The table lists the effective electron mass, formation energy, volume per atom and effective hole mass of 7 crystals of space group Fdd2, calculated with r2SCAN in VASP.

```
crystal,electron mass (mₑ),formation energy (eV/atom),volume per atom (Å³),hole mass (mₑ)
Sr3Sb4,0.25,-1.009,35.3,0.776
Sr3As4,0.38,-1.158,28.8,1.067
P2Se5,0.54,0.061,30.4,0.951
ZnPCN,0.65,0.125,18.0,1.500
Ba3P4,0.75,-1.167,30.3,0.863
Au2O3,0.90,-0.170,13.3,2.109
ZrP2S6,1.86,-0.825,27.9,1.594
```

The effective hole mass and the volume per atom tend to change in opposite directions: crystals with a larger effective hole mass mostly have a smaller volume per atom. One exception is P2Se5. Its effective hole mass is larger than that of Ba3P4 (0.951 mₑ against 0.863 mₑ), but its volume per atom, 30.4 Å³, is larger than that of Ba3P4, 30.3 Å³. The volume per atom ranges from 13.3 Å³ for Au2O3 to 35.3 Å³ for Sr3Sb4.